## Calculated density and effective electron mass for crystals that contain oxygen

This table lists the density and effective electron mass of 15 crystals that contain oxygen, as calculated with SCAN in GPAW 26.7.0.

| crystal | structure | density (g/cm³) | electron mass (mₑ) |
|---|---|---|---|
| SiSn3O8 | R-3 | 7.11 | 0.21 |
| HfPbO3 | cubic perovskite | 10.28 | 0.28 |
| SnSiO4 | Cmmm | 5.93 | 0.30 |
| Si2Sn2SO7 | Cm | 4.74 | 0.33 |
| SiGeO4 | Cmmm | 5.32 | 0.35 |
| CaTaNO2 | P4/mmm | 6.99 | 0.40 |
| KTaO3 | cubic perovskite | 7.04 | 0.41 |
| GeO2 | P4_12_12 | 4.01 | 0.44 |
| AlAgO2 | P6_3/mmc | 6.28 | 0.51 |
| ZrSiO4 | F-43m | 2.18 | 0.66 |
| KAsCO | R3m | 2.19 | 0.69 |
| GeC3O8 | C2 | 3.74 | 0.88 |
| CO2 | P4_12_12 | 3.27 | 0.90 |
| NaCoO2 | R-3m | 5.07 | 1.19 |
| Zr2Si2SO7 | Cm | 4.29 | 1.76 |

Of all entries, HfPbO3 has the highest density, at 10.28 g/cm³, and ZrSiO4 the lowest, at 2.18 g/cm³. Where the density is higher, the effective electron mass tends to be smaller. Compared with ZrSiO4, Zr2Si2SO7 has the higher density (4.29 g/cm³ against 2.18 g/cm³), yet its effective electron mass, at 1.76 mₑ against 0.66 mₑ, is larger. Density averages 3.07 g/cm³ among the 3 crystals that contain carbon and 5.77 g/cm³ among the others. Whether every crystal listed here can actually be made is not settled by these calculations. Some are known only on paper.